## Crystals that contain nitrogen with their calculated density and mean nearest-neighbour distance

The density and mean nearest-neighbour distance of 7 crystals that contain nitrogen are collected here. Each value is the result of a calculation with PBEsol in GPAW 26.7.0.

```
crystal     structure  density (g/cm³)  mean nearest-neighbour distance (Å)
Al2InB3N6          Cm             4.04                                1.600
InTlN2           P3m1             8.84                                2.182
CaZn2N2          P2/m             5.00                                2.040
Ti2CrN3          Immm             5.81                                2.058
AlIn5As2N4         Cm             6.15                                2.146
Ta4Nb2N3           Cm            13.37                                2.139
ZrHfN2           Pmma            10.67                                2.263
```

The density is highest for Ta4Nb2N3, at 13.37 g/cm³, and lowest for Al2InB3N6, at 4.04 g/cm³. As a rule here, the mean nearest-neighbour distance is larger in crystals whose density is higher. Ta4Nb2N3 and InTlN2 go against this. Although Ta4Nb2N3 has the higher density of the two (13.37 g/cm³ and 8.84 g/cm³), its mean nearest-neighbour distance of 2.139 Å is smaller than the 2.182 Å of InTlN2.